For 13 crystals of space group P-4m2, the band gaps were computed at the PBE+D3(BJ) level with Quantum ESPRESSO. The results are collected in the table. Prior to these calculations, all structures were relaxed using PBE. The column of mean atomic masses is taken from the formulas and does not stem from the calculations.

\begin{tabular}{lrr}
\hline
crystal & mean atomic mass (u) & band gap (eV) \\
\hline
Ge2SnPb & 117.8 & 0.000 \\
GaInSb2 & 107.0 & 0.000 \\
Na4Tl3Cd & 102.2 & 0.000 \\
Na4Tl3Ag & 101.6 & 0.000 \\
Na4Tl3Cu & 96.1 & 0.000 \\
CdHgS2 & 94.3 & 0.179 \\
GaAlSb2 & 85.1 & 0.346 \\
GaAlAs2 & 61.6 & 0.852 \\
Al3GaSb2P2 & 57.0 & 0.788 \\
Al2SbP & 51.7 & 0.613 \\
AlInP2 & 50.9 & 1.565 \\
GaAlP2 & 39.7 & 1.630 \\
GaAlN2 & 31.2 & 2.663 \\
\hline
\end{tabular}

- When one element is replaced by its heavier group homologues, as in GaAlN2 2.663 eV, GaAlP2 1.630 eV, GaAlAs2 0.852 eV, GaAlSb2 0.346 eV, the band gap is found to decrease at each step.
- Where the band gap is larger, the mean atomic mass is, as a rule, lower.
- Against this trend, the mean atomic mass of GaAlAs2 (61.6 u) is higher than that of Al2SbP (51.7 u), even though the band gap of GaAlAs2 (0.852 eV) is larger than that of Al2SbP (0.613 eV).
- When the 7 crystals that contain aluminium are taken separately, their mean band gap is 1.208 eV, against 0.030 eV for all others.